**The formation energy, density of states near the Fermi level and mean nearest-neighbour distance of crystals of space group P3m1 that contain arsenic**

We consider here 11 crystals of space group P3m1 that contain arsenic, whose formation energy, density of states near the Fermi level and mean nearest-neighbour distance were computed with LDA in CP2K and are listed in the table that follows.

```
crystal      formation energy (eV/atom)  DOS within 0.2 eV of the Fermi level (states/eV per atom)  mean nearest-neighbour distance (Å)
CaSn2BiAs                       -0.2199                                                      0.568                               2.9338
MgPbAs2                         -0.1158                                                      0.121                               2.5928
Ga3InSb3As                      -0.1224                                                      0.063                               2.5852
GaSb2As3                         0.0959                                                      0.235                               2.5653
MgSnAs2                         -0.2113                                                      0.090                               2.5560
Ga3InSb2As2                     -0.1760                                                      0.033                               2.5382
AlGa2As2N                       -0.3496                                                      0.070                               2.1844
AlIn2AsN2                       -0.2687                                                      0.222                               2.1095
AlGaAsN                         -0.4991                                                      0.101                               2.0735
Al4AsN3                         -1.1873                                                      0.135                               1.9396
B3SbAs2N2                        0.1136                                                      0.156                               1.7577
```

The density of states near the Fermi level ranges from 0.033 states/eV per atom for Ga3InSb2As2 to 0.568 states/eV per atom for CaSn2BiAs. The formation energy does not appear to follow the density of states near the Fermi level in any consistent way here.